## Notes on formation energy, mean nearest-neighbour distance and band gap in crystals of space group I-4 that contain selenium

Calculated formation energy, mean nearest-neighbour distance and band gap for 7 crystals of space group I-4 that contain selenium (LDA, SIESTA 5.4.2). The column of mean atomic mass was worked out from the formulae, not calculated.

```json
[
  {"crystal": "AlGaCu2Se4", "formation energy (eV/atom)": -0.491, "mean nearest-neighbour distance (Å)": 2.399, "mean atomic mass (u)": 67.5, "band gap (eV)": 0.6},
  {"crystal": "ZnIn2Se4", "formation energy (eV/atom)": -0.557, "mean nearest-neighbour distance (Å)": 2.490, "mean atomic mass (u)": 87.3, "band gap (eV)": 0.9},
  {"crystal": "Ga2HgSe4", "formation energy (eV/atom)": -0.505, "mean nearest-neighbour distance (Å)": 2.459, "mean atomic mass (u)": 93.7, "band gap (eV)": 0.9},
  {"crystal": "ZnGaInSe4", "formation energy (eV/atom)": -0.585, "mean nearest-neighbour distance (Å)": 2.453, "mean atomic mass (u)": 80.8, "band gap (eV)": 1.1},
  {"crystal": "ZnGa2Se4", "formation energy (eV/atom)": -0.614, "mean nearest-neighbour distance (Å)": 2.422, "mean atomic mass (u)": 74.4, "band gap (eV)": 1.5},
  {"crystal": "NaAl2AgSe4", "formation energy (eV/atom)": -0.798, "mean nearest-neighbour distance (Å)": 2.456, "mean atomic mass (u)": 62.6, "band gap (eV)": 1.8},
  {"crystal": "ZnAl2Se4", "formation energy (eV/atom)": -0.811, "mean nearest-neighbour distance (Å)": 2.408, "mean atomic mass (u)": 62.2, "band gap (eV)": 2.3}
]
```

- Range of band gap: from 0.6 eV for AlGaCu2Se4 up to 2.3 eV for ZnAl2Se4.
- There is a general tendency here for a larger band gap to go with a lower formation energy.
- For the 4 entries that contain gallium, the mean band gap comes to 1.0 eV, against 1.7 eV for the others.
- The band gap goes down steadily as one element is swapped for the next down its group (ZnAl2Se4 2.3 eV, ZnGa2Se4 1.5 eV, ZnIn2Se4 0.9 eV).